Each row is one of 15 films that contain cadmium. The columns give the ionisation energy and surface energy. These were calculated in GPAW 26.7.0 with PBE.

\begin{tabular}{lrrrr}
\hline
crystal & crystal structure & film & ionisation energy (eV) & surface energy (J/m²) \\
\hline
Cd2TeSe(11-20) & P3m1 & 11.3 Å & 5.46 & 0.17 \\
ZnCd2Te3(11-20) & P3m1 & 9.2 Å & 5.31 & 0.19 \\
CdSe(11-20) & NiAs type & 10.2 Å & 5.58 & 0.20 \\
ZnCd2Se2S(010) & Cm & 6.3 Å & 5.76 & 0.33 \\
Zn2CdO3(11-20) & P3m1 & 6.7 Å & 5.80 & 0.67 \\
Cd2HgSeS2(11-20) & P3m1 & 8.6 Å & 5.80 & 0.31 \\
CdO(110) & zinc blende & 7.3 Å & 5.68 & 0.69 \\
Cd3Te2Se(010) & Imm2 & 13.8 Å & 5.35 & 0.20 \\
Ba3Cd2As4(010) & C2/m & 9.3 Å & 3.12 & 0.61 \\
Li4CdP2(11-20) & R-3m & 4.4 Å & 3.79 & 0.44 \\
CdTe(11-20) & wurtzite & 4.7 Å & 5.59 & 0.15 \\
ZnCdSeS(11-20) & R3m & 8.2 Å & 5.86 & 0.21 \\
ZnCdO2(010) & Pmc2\_1 & 18.2 Å & 5.51 & 0.73 \\
CdP2(010) & Pna2\_1 & 5.5 Å & 4.47 & 0.62 \\
CdHgSeS(11-20) & P3m1 & 8.6 Å & 5.82 & 0.24 \\
\hline
\end{tabular}

The ionisation energy ranges from 3.12 eV for Ba3Cd2As4(010) to 5.86 eV for ZnCdSeS(11-20). Knowing the ionisation energy does not help to predict the surface energy in this set.